### Results for crystals of space group Cm, formation energy, band gap and effective electron mass

Calculated formation energy, band gap and effective electron mass are given for 12 crystals of space group Cm. The calculations were done with LDA in VASP. The mean atomic mass was not calculated here. It is given by the chemical formula alone.

| crystal | formation energy (eV/atom) | band gap (eV) | electron mass (mₑ) | mean atomic mass (u) |
|---|---|---|---|---|
| ZrSiC2 | -0.1030 | 0.32 | 2.369 | 36 |
| Al2In3BAs6 | -0.1348 | 0.33 | 0.049 | 72 |
| Sr2ZrHfS5O | -2.2049 | 0.46 | 0.325 | 62 |
| Zn5CdTe3Se3 | -0.4897 | 0.60 | 0.080 | 88 |
| GaIn2P3 | -0.2627 | 0.72 | 0.070 | 65 |
| MgZnCdO3 | -1.9661 | 0.78 | 0.180 | 42 |
| Zn6Te3SeS2 | -0.5586 | 0.95 | 0.119 | 77 |
| Al4Cd2Se5S3 | -0.8936 | 1.59 | 0.174 | 59 |
| Mg6Te3SeS2 | -1.1082 | 2.00 | 0.202 | 56 |
| Mg2ZnSeS2 | -1.2014 | 2.38 | 0.201 | 43 |
| ScAl4InN6 | -1.4708 | 2.75 | 0.306 | 29 |
| ScAlGa2O6 | -2.9472 | 3.45 | 0.380 | 31 |

At the top of the range in effective electron mass stands ZrSiC2, with 2.369 mₑ. At the bottom stands Al2In3BAs6, with 0.049 mₑ. The mean atomic mass and the effective electron mass tend to move in opposite directions. A higher mean atomic mass is mostly found with a smaller effective electron mass.

Against this tendency, the effective electron mass of Sr2ZrHfS5O (0.325 mₑ) is larger than that of MgZnCdO3 (0.180 mₑ), although Sr2ZrHfS5O has a higher mean atomic mass (62 u against 42 u). A further exception is given by ZrSiC2 and ScAl4InN6. The mean atomic mass of ZrSiC2 is higher, 36 u compared with 29 u. Its effective electron mass, however, is larger: 2.369 mₑ for ZrSiC2, 0.306 mₑ for ScAl4InN6.